### Lattice parameter a and bulk modulus, crystals with the cubic perovskite structure

The table lists lattice parameter a and bulk modulus for 14 crystals with the cubic perovskite structure, calculated with PBEsol in GPAW.

```
crystal	a (Å)	bulk modulus (GPa)
KNiF3	4.003	86.8
RbMnF3	4.239	70.5
KPbCl3	5.583	25.2
BaSnO3	4.123	152.2
MgAgF3	3.919	88.5
KMnF3	4.199	70.8
CsMnF3	4.314	70.2
CsGeCl3	5.198	31.6
TlBiO3	4.235	114.7
BaVO3	3.915	188.4
SnPbO3	4.067	164.8
BaHfS3	4.953	83.3
CsCdBr3	5.477	29.8
RbSnI3	6.147	17.0
```

- The highest bulk modulus belongs to BaVO3 (188.4 GPa), the lowest bulk modulus to RbSnI3 (17.0 GPa).
- On the whole, bulk modulus runs against lattice parameter a: the larger the lattice parameter a, the lower the bulk modulus, with exceptions.
- Compare BaSnO3 and KNiF3. BaSnO3 has a larger lattice parameter a (4.123 Å vs 4.003 Å), but its bulk modulus is higher: 152.2 GPa vs 86.8 GPa.
- In the series KMnF3 70.8 GPa, RbMnF3 70.5 GPa, CsMnF3 70.2 GPa, one element moves down its group and bulk modulus decreases at every step.